**Crystals that contain oxygen, with calculated band gaps**

Listed below are 11 crystals that contain oxygen together with their band gaps. The values come from HSE06 calculations performed in the unnamed code. Before these calculations, all structures were relaxed with r2SCAN. Of the quantities listed, the mean atomic mass is the one determined by the formula and not by the calculations.

```json
[
  {"crystal": "CaPdS2O (Cmcm)", "band gap (eV)": 0.0, "mean atomic mass (u)": 45.32},
  {"crystal": "SrPdS2O (Cmcm)", "band gap (eV)": 0.0, "mean atomic mass (u)": 54.83},
  {"crystal": "Ba2Cu3O5 (Cmmm)", "band gap (eV)": 0.0, "mean atomic mass (u)": 54.53},
  {"crystal": "Nb3VO8 (Cmmm)", "band gap (eV)": 0.0, "mean atomic mass (u)": 38.14},
  {"crystal": "SrAgO2 (P4/mmm)", "band gap (eV)": 0.0, "mean atomic mass (u)": 56.87},
  {"crystal": "SrSc2TiO6 (P4/mmm)", "band gap (eV)": 0.9, "mean atomic mass (u)": 32.14},
  {"crystal": "SrNiO3 (P6_3/mmc)", "band gap (eV)": 3.0, "mean atomic mass (u)": 38.86},
  {"crystal": "Sc2AlInO6 (P-6m2)", "band gap (eV)": 4.1, "mean atomic mass (u)": 32.77},
  {"crystal": "SiGe3O8 (Pmmm)", "band gap (eV)": 4.4, "mean atomic mass (u)": 31.16},
  {"crystal": "Sr3Zr2O7 (I4/mmm)", "band gap (eV)": 4.7, "mean atomic mass (u)": 46.44},
  {"crystal": "Ti3GeO8 (P-4m2)", "band gap (eV)": 5.2, "mean atomic mass (u)": 28.69}
]
```

In general, the band gap falls as the mean atomic mass rises, though not in every case. The trend does not hold for Sr3Zr2O7 and SrSc2TiO6. Although the mean atomic mass of Sr3Zr2O7 is higher (46.44 u compared with 32.14 u), its band gap of 4.7 eV is larger than the 0.9 eV of SrSc2TiO6. For SrSc2TiO6 the mean atomic mass is 32.14 u and the band gap 0.9 eV. For Sc2AlInO6 the values are 32.77 u and 4.1 eV, so only the band gap differs appreciably.

It should be kept in mind that these calculations do not establish whether each crystal can be made. Some of the crystals exist only on paper.